### Films that contain sulfur: surface energy and mean nearest-neighbour distance

Tabulated are calculated surface energy and mean nearest-neighbour distance (PET-MAD-S 1.6, UPET) for 15 films that contain sulfur.

| crystal | crystal structure | film | surface energy (J/m²) | mean nearest-neighbour distance (Å) |
|---|---|---|---|---|
| Cd3Te2S(100) | I-4m2 | 9.1 Å | 0.289 | 2.6526 |
| In2TeS(100) | Pmn2_1 | 4.3 Å | 0.226 | 2.6223 |
| Cd3TeSeS(010) | Imm2 | 8.9 Å | 0.330 | 2.5919 |
| Hg5Se4S(11-20) | R3m | 6.5 Å | 0.243 | 2.5915 |
| SnSeS(110) | Imma | 13.5 Å | 0.355 | 2.5813 |
| Hf3Sb2S3(10-10) | P-62m | 12.5 Å | 1.239 | 2.5423 |
| Cd2HgSeS2(11-20) | P3m1 | 8.5 Å | 0.329 | 2.5047 |
| HfSnS4(110) | Imma | 10.2 Å | 0.518 | 2.4853 |
| CdS(10-10) | P6_3mc | 10.9 Å | 0.503 | 2.4702 |
| Mg3Zn3Se5S(010) | Cm | 12.3 Å | 0.466 | 2.4288 |
| CdZnS2(11-20) | P3m1 | 5.9 Å | 0.439 | 2.3317 |
| Cu2SnS3(010) | Cc | 17.1 Å | 0.504 | 2.2993 |
| PtS(101) | P4_2/mmc | 9.2 Å | 1.092 | 2.2845 |
| Cu2GeS3(010) | Cc | 16.7 Å | 0.481 | 2.2348 |
| SiS2(110) | I-42d | 11.7 Å | 0.663 | 2.0901 |

The mean nearest-neighbour distance ranges from 2.0901 Å for SiS2(110) to 2.6526 Å for Cd3Te2S(100). Crystals with a higher surface energy mostly have a smaller mean nearest-neighbour distance. One departure: Hf3Sb2S3(10-10) exceeds Cu2GeS3(010) in surface energy (1.239 J/m² against 0.481 J/m²), while its mean nearest-neighbour distance of 2.5423 Å is larger than the 2.2348 Å of Cu2GeS3(010).